# Table of formation energy, density and band gap for crystals of three elements

The formation energy, density and band gap of 8 crystals of three elements are collected here. Each value is the result of a calculation with revPBE in VASP.

```
crystal,formation energy (eV/atom),density (g/cm³),band gap (eV)
TiCr2Mo (Heusler),0.0036,7.4,0.0
Ta2SiC (R-3m),-0.3789,11.7,0.0
ScInN2 (C2/m),-0.6144,6.2,1.4
ScGaN2 (C2/m),-0.7626,5.4,1.2
Zr3Si3N8 (R-3m),-0.8177,5.0,1.1
HfRuP (P-62m),-1.0435,11.3,0.0
ScAlN2 (C2/m),-1.3029,4.0,0.8
Hf3TiN4 (Pm-3m),-1.5742,11.7,0.0
```

One element is exchanged down its group, and the band gap goes up with each exchange: ScAlN2 0.8 eV, ScGaN2 1.2 eV, ScInN2 1.4 eV. Where the density is higher, the band gap is mostly smaller.

ScInN2 and ScAlN2 go against this. Although ScInN2 has the higher density of the two (6.2 g/cm³ and 4.0 g/cm³), its band gap of 1.4 eV is larger than the 0.8 eV of ScAlN2. Of the crystals listed, 3 contain scandium. Their mean band gap is 1.1 eV, while the remaining crystals average 0.2 eV.

Calculated volumes from revPBE are usually somewhat larger than measured, so the densities are somewhat too low.